So what we're looking at is defect formation energy and maximum shift of a host atom for 13 point defects in crystals that contain aluminium, all calculated with PBE in GPAW.

| crystal | crystal structure | defect | defect formation energy (eV) | max. shift of a host atom (Å) |
|---|---|---|---|---|
| Al3In3As5P | P3m1 | As-on-In antisite (site 3 of 3), cell of 36 atoms | 1.34 | 0.090 |
| Al | P6_3/mmc | Al interstitial, cell of 49 atoms | 2.72 | 1.178 |
| Al3B3AsP5 | Pmm2 | As interstitial, cell of 25 atoms | 3.37 | 1.557 |
| AlCu | R-3m | Al vacancy, cell of 31 atoms | 1.12 | 0.056 |
| NbAl6Mo | P4/mmm | O interstitial, cell of 33 atoms | −1.56 | 0.151 |
| BaAl4 | Immm | Al vacancy (5-fold site), −3% biaxial strain in the (100) plane, cell of 24 atoms | 0.82 | 0.330 |
| AlGaInAs3 | Cm | In-on-Ga antisite (site 2 of 2), cell of 24 atoms | 0.27 | 0.127 |
| CsAlBr4 | Pnma | Br interstitial, cell of 25 atoms | 0.72 | 1.301 |
| MgAl2 | Cmmm | Al vacancy (site 3 of 3), cell of 35 atoms | 0.72 | 0.312 |
| AlGa4As5 | Cm | Ga vacancy (site 3 of 4), cell of 29 atoms | 3.42 | 0.277 |
| NbAlFe2 | Heusler | Nb-on-Al antisite, cell of 32 atoms | 1.89 | 0.057 |
| NaAlO2 | R-3m | Na vacancy, +1.2% biaxial strain in the (0001) plane, cell of 27 atoms | 3.46 | 0.094 |
| AlGaCu2S4 | P-3m1 | F interstitial, cell of 33 atoms | −1.75 | 0.181 |

The maximum shift of a host atom spans from 0.056 Å for the Al vacancy in AlCu up to 1.557 Å for the As interstitial in Al3B3AsP5. So here the defect formation energy doesn't follow the maximum shift of a host atom in any obvious way. Here every defect is neutral, and the pure elements serve as the source and sink for the exchanged atoms.